### Aluminium-doped crystals: distance to the site's neighbours and change in volume per atom

I ran PBE calculations in GPAW 26.7.0 on 6 aluminium-doped crystals, and the table below collects their distance to the site's neighbours and change in volume per atom.

| crystal | crystal structure | defect | mean distance to neighbours (Å) | change in volume (%) |
|---|---|---|---|---|
| Ta2NbGe6 | C222 | Al-doped, cell of 36 atoms | 2.80 | -0.08 |
| Co4Si3Ge | R3 | Al-doped, cell of 32 atoms | 2.62 | 2.17 |
| SnPb5Se6 | P2/m | Al-doped, cell of 24 atoms | 2.69 | -2.71 |
| GaCuSe2 | I-42d | Al-doped, cell of 32 atoms | 2.44 | -0.32 |
| Ga3Te4 | Fd-3m | Al-doped, cell of 28 atoms | 2.83 | -0.25 |
| SiGe4 | R3m | Al-doped, cell of 30 atoms | 2.48 | 0.24 |

Al-doped Co4Si3Ge has the largest change in volume per atom here (2.17 %), while Al-doped SnPb5Se6 has the smallest (-2.71 %). Sorting by change in volume per atom does not bring the distance to the site's neighbours into any recognisable order. The crystals that contain germanium, 3 in number, average 0.78 % in change in volume per atom, while the rest average -1.09 %.